**Crystals that contain zirconium and their calculated formation energy and volume per atom**

For 10 crystals that contain zirconium, the formation energy and volume per atom were obtained from MS2 calculations in VASP and are collected in the following table. Unlike the other columns, the mean atomic mass is determined by the composition alone and was not calculated.

```
crystal,formation energy (eV/atom),volume per atom (Å³),mean atomic mass (u)
ZrHfO4 (Cmmm),-3.631,12.6,55.6
ZrN (NiAs type),-1.836,12.0,52.6
Zr3Si5C8 (P-4),-0.012,12.4,31.9
ZrHf3O8 (P-42m),-3.672,11.0,62.9
KLaZrTiO6 (I-4),-3.291,12.8,41.3
ZrN (rock salt),-1.876,12.0,52.6
ZrCrN2 (P4/mmm),-1.229,10.7,42.8
ZrTa3C4 (Pm-3m),-0.669,11.4,85.3
ZrHfN2 (P4/mmm),-1.863,11.7,74.4
ZrHfTi2O8 (P422),-3.409,10.4,41.1
```

The smallest volume per atom is obtained for ZrHfTi2O8, with 10.4 Å³, and the largest for KLaZrTiO6, with 12.8 Å³. Within this set, the mean atomic mass and the volume per atom appear to be unrelated.